Below are 16 crystals of three elements, each with its density and formation energy as calculated with r2SCAN+D3(BJ)-ATM in the unnamed code.

```
crystal             density (g/cm³)  formation energy (eV/atom)
TaNbSe5 (P1)                  5.998                       -0.59
Mg4VO5 (I4/m)                 4.035                       -2.85
GeSeS (P3m1)                  4.727                       -0.24
NbSi2Bi (P6_3mc)              5.617                        0.69
MgGeAs2 (I-42d)               4.206                       -0.35
Hg4Te3S (Pmm2)                7.784                       -0.18
Li2TiF6 (P4_2/mnm)            3.114                       -3.52
CaTiO3 (P4mm)                 3.894                       -3.43
RbTaO3 (Amm2)                 7.927                       -2.87
TiSi3O8 (I-42d)               1.963                       -3.04
TiSiO4 (I-4m2)                3.889                       -3.05
NbAsO4 (P-1)                  4.737                       -2.20
KNbO3 (R-3)                   3.975                       -2.77
CuIrW2 (Pmm2)                18.122                        0.03
MgTiO3 (P4mm)                 3.255                       -3.01
ScNbO4 (P-4m2)                5.327                       -3.26
```

Crystals with a higher density mostly have a higher formation energy too. RbTaO3 and GeSeS go against this. RbTaO3 has the higher density, 7.927 g/cm³ to 4.727 g/cm³, while its formation energy of -2.87 eV/atom is lower than the -0.24 eV/atom of GeSeS. ScNbO4 against KNbO3 is another exception. ScNbO4 has the higher density, 5.327 g/cm³ against 3.975 g/cm³, yet its formation energy is lower: -3.26 eV/atom against -2.77 eV/atom. The formation energy ranges from -3.52 eV/atom for Li2TiF6 up to 0.69 eV/atom for NbSi2Bi.